**Mean nearest-neighbour distance, formation energy and minimum direct gap for a set of crystals of space group R3**

We calculated the mean nearest-neighbour distance, formation energy and minimum direct gap for 12 crystals of space group R3 and collected the results in the table below. The method was PBEsol, and the program was ABINIT 10.8.3. Unlike the other columns, the mean atomic mass needed no calculation. We worked it out from the formula.

```
crystal    mean nearest-neighbour distance (Å)  mean atomic mass (u)  formation energy (eV/atom)  minimum direct gap (eV)
AlGa3S6                                  2.379                  42.9                     -0.7152                    1.268
Sc2AlGaS6                                2.406                  37.9                     -1.3565                    1.834
ZnCdGe2O6                                1.928                  41.9                     -1.5715                    2.114
Li2TiTeO6                                1.923                  28.5                     -2.0303                    2.714
Li2NbVO6                                 1.842                  25.4                     -2.4924                    2.740
LiTi2BiO6                                1.935                  40.8                     -2.5151                    2.815
Li2ZrTeO6                                1.962                  32.9                     -2.1353                    3.216
Li2HfTeO6                                1.959                  41.6                     -2.1724                    3.397
AlGa3O6                                  1.906                  33.2                     -2.2202                    3.550
Hf2ZnCdO6                                2.048                  63.1                     -2.6044                    3.585
LuAl3O6                                  1.900                  35.2                     -3.1722                    5.152
ScAl3O6                                  1.886                  22.2                     -3.2051                    5.252
```

When we sorted the crystals by mean nearest-neighbour distance, the mean atomic mass mostly rose along with it: where the mean nearest-neighbour distance was larger, the mean atomic mass was usually higher too. Not all crystals followed this. Compared with ZnCdGe2O6, Sc2AlGaS6 had a larger mean nearest-neighbour distance, 2.406 Å against 1.928 Å, and still a lower mean atomic mass, 37.9 u against 41.9 u.